**Calculated density, lattice parameter a and maximum zone-centre phonon frequency without LO shift of crystals with the half-Heusler structure**

This table gives density, lattice parameter a and maximum zone-centre phonon frequency without LO shift for 15 crystals with the half-Heusler structure. The values are not measured. They were calculated with PBEsol, using the unnamed plane-wave code.

```
crystal  density (g/cm³)   a (Å)  max. phonon at Γ, no LO shift (cm⁻¹)
HfNF              10.429  5.1262                                   540
VCoSi              5.942  5.3625                                   372
LiCuS              4.144  5.4777                                   388
NiSnC              7.548  5.5034                                   252
TiSeO              5.242  5.6566                                   268
TiAlCu             4.841  5.7479                                   315
AlInC              5.282  5.7832                                   221
HfNiGe            10.590  5.7921                                   249
MnNiSb             7.942  5.8172                                   243
PtWSi             13.308  5.8784                                   255
InAuPd            11.381  6.2495                                   162
MgCuBi             7.753  6.3357                                   196
ThNiSn             9.913  6.4978                                   155
GdPtSb            11.103  6.5701                                   151
MgHgBi             8.645  6.9339                                   133
```

As a rule of thumb for this table, the higher the maximum zone-centre phonon frequency without LO shift, the smaller the lattice parameter a. Not every pair of crystals follows it. PtWSi and AlInC do not follow this tendency. PtWSi has the higher maximum zone-centre phonon frequency without LO shift (255 cm⁻¹ against 221 cm⁻¹), but its lattice parameter a is larger (5.8784 Å against 5.7832 Å).